## Mean nearest-neighbour distance and density for crystals of three elements

The mean nearest-neighbour distance and density given here for 11 crystals of three elements come from r2SCAN+D4 calculations in VASP 6.6.1. The formula, not the calculation, gives the mean atomic mass.

| crystal | structure | mean nearest-neighbour distance (Å) | mean atomic mass (u) | density (g/cm³) |
|---|---|---|---|---|
| NaHO | P4/nmm | 1.420 | 13 | 2.201 |
| AlB3N4 | P-6m2 | 1.556 | 14 | 2.238 |
| AlAsO4 | I-4 | 1.692 | 28 | 2.911 |
| ZnSCl | P2_1/m | 2.385 | 44 | 3.918 |
| MgCuO2 | P-6m2 | 2.007 | 30 | 4.642 |
| AgNO2 | Imm2 | 1.509 | 38 | 4.946 |
| In4Se3S | P3m1 | 2.616 | 91 | 5.198 |
| La2Te2S | R-3m | 3.100 | 113 | 5.230 |
| LiSbO3 | R-3 | 1.989 | 35 | 5.299 |
| ZnCdTe2 | R3m | 2.686 | 108 | 5.722 |
| CdHg4S5 | I-4m2 | 2.554 | 108 | 6.939 |

Where the mean nearest-neighbour distance is larger, the mean atomic mass is mostly higher as well. AlAsO4 is an exception: its mean nearest-neighbour distance is larger than that of AgNO2 (1.692 Å against 1.509 Å), yet its mean atomic mass is lower (28 u against 38 u). La2Te2S has the largest mean nearest-neighbour distance in the table (3.100 Å), NaHO the smallest mean nearest-neighbour distance (1.420 Å).